# Crystals of space group Amm2 that contain silicon: maximum zone-centre phonon frequency without LO shift and minimum optical phonon frequency

We calculated the maximum zone-centre phonon frequency without LO shift and minimum optical phonon frequency of 16 crystals of space group Amm2 that contain silicon with PET-OMat-S, using UPET 0.3.1, and the results are listed below.

| crystal | max. phonon at Γ, no LO shift (cm⁻¹) | min. optical phonon at Γ (cm⁻¹) |
|---|---|---|
| Si3SnC4 | 817 | 154.59 |
| Ti2VSi3 | 392 | 147.56 |
| HfTi3Si8 | 449 | 144.93 |
| W2Si3Ge | 402 | 136.99 |
| V2SiGe3 | 292 | 134.03 |
| Ti3Co2NiSi3 | 425 | 99.86 |
| NiPtIr2Si4 | 415 | 88.06 |
| SiPN3 | 1114 | 77.36 |
| CoPdSi | 426 | 72.63 |
| Hf3WSi8 | 428 | 71.31 |
| ZrWSi4 | 405 | 68.05 |
| PdRuSi | 402 | 45.69 |
| Si7Pb | 478 | 36.37 |
| CoPt5Si2Ge | 409 | 35.30 |
| PtIr3Ru2Si3 | 426 | 19.16 |
| Nb2Si2Ge3C | 745 | -88.17 |

In this table there is no clear relation between maximum zone-centre phonon frequency without LO shift and minimum optical phonon frequency. W2Si3Ge and CoPt5Si2Ge have nearly the same maximum zone-centre phonon frequency without LO shift (402 cm⁻¹ and 409 cm⁻¹), but their minimum optical phonon frequency differs clearly: 136.99 cm⁻¹ against 35.30 cm⁻¹. The highest minimum optical phonon frequency in the table belongs to Si3SnC4 (154.59 cm⁻¹). The lowest minimum optical phonon frequency belongs to Nb2Si2Ge3C (-88.17 cm⁻¹). Averaged over the 3 crystals that contain titanium, the minimum optical phonon frequency is 130.78 cm⁻¹, compared with 65.49 cm⁻¹ for the rest.

Negative values in this phonon table are the usual way of writing imaginary frequencies. If you see one, the structure is not stable as it stands. Some of these crystals exist only on paper, and calculations of this kind do not show whether they can be made.